### Crystals that contain nickel: calculated minimum optical phonon frequency and maximum zone-centre phonon frequency without LO shift

Listed below are 11 crystals that contain nickel together with their minimum optical phonon frequency and maximum zone-centre phonon frequency without LO shift. These values were obtained from calculations with MACE-MPA-0+D3(BJ) performed in MACE. Unlike the other columns, the mean atomic mass was derived from the formula of each crystal rather than calculated.

```
crystal        structure  min. optical phonon at Γ (cm⁻¹)  max. phonon at Γ, no LO shift (cm⁻¹)  mean atomic mass (u)
LuNiBi      half-Heusler                              136                                   168                147.55
HfNiGe      half-Heusler                              190                                   232                103.27
NiPtRu2Ge4            Pm                               87                                   264                 93.30
TiNiGe      half-Heusler                              235                                   251                 59.73
NiRuSi2             P2_1                              130                                   403                 53.98
TiNiSi      half-Heusler                              257                                   336                 44.88
NiCl2               R-3m                              155                                   254                 43.20
K4NiPtH4          P4/mmm                               32                                  1963                 41.42
NiP2                C2/c                              166                                   401                 40.21
TiNiCl6               R3                               95                                   317                 39.91
Li2NiH4           I4/mmm                              295                                  1908                 10.94
```

- The highest maximum zone-centre phonon frequency without LO shift in the table was found for K4NiPtH4 (1963 cm⁻¹), the lowest for LuNiBi (168 cm⁻¹).
- The mean atomic mass and the maximum zone-centre phonon frequency without LO shift tended to move in opposite directions: where the mean atomic mass was higher, the maximum zone-centre phonon frequency without LO shift was usually lower.
- This did not hold for NiRuSi2 and TiNiCl6. The mean atomic mass of NiRuSi2, 53.98 u, exceeded that of TiNiCl6, 39.91 u, but the maximum zone-centre phonon frequency without LO shift of NiRuSi2 was higher, at 403 cm⁻¹ against 317 cm⁻¹.